# Calculated density and lattice parameter a for a set of crystals with the fcc structure

I calculated the density and lattice parameter a of 11 crystals with the fcc structure with LDA in VASP. The results are in the table.

```
crystal  density (g/cm³)  a (Å)
Y                    5.0  4.901
Tm                  10.4  4.754
Re                  21.4  3.865
Ag                  11.2  3.999
Co                  10.2  3.370
W                   19.4  3.980
Pb                  11.8  4.884
B                    3.1  2.836
Sb                   7.8  4.689
Nb                   8.7  4.144
La                   7.2  5.033
```

Of the crystals in the table, La has the largest lattice parameter a, 5.033 Å, and B the smallest lattice parameter a, 2.836 Å. For this set, the density and the lattice parameter a appear unrelated. For Tm and Co, the density hardly differs (10.4 g/cm³, 10.2 g/cm³), while the lattice parameter a does (4.754 Å, 3.370 Å).